Crystals of space group P4/mbm: minimum direct gaps

Let us work through a set of 6 crystals of space group P4/mbm. Their minimum direct gaps were calculated with GPAW 26.7.0 at the PBE0@PBE level and are listed below. A relaxation with PBE provided the crystal structures for these calculations. The mean atomic mass needs no calculation of the electronic structure. The formula is enough to give it.

```
crystal      mean atomic mass (u)  minimum direct gap (eV)
CsSnI3                        126                      1.7
CsGeI3                        117                      1.8
CsPbI3                        144                      2.8
Ba4In2Te2S5                    92                      3.6
SrSnO3                         51                      4.0
LiNbO3                         30                      4.6
```

Here the two properties run against each other: where the minimum direct gap is larger, the mean atomic mass is usually lower. A departure from this is found for CsPbI3 and CsSnI3. Although the minimum direct gap of CsPbI3 is larger (2.8 eV versus 1.7 eV), its mean atomic mass is higher (144 u versus 126 u). Going down the group in the series CsGeI3 1.8 eV, CsSnI3 1.7 eV, CsPbI3 2.8 eV, the minimum direct gap shows no steady trend. Reading down the minimum direct gap column, LiNbO3 has the largest value at 4.6 eV, and CsSnI3 has the smallest at 1.7 eV.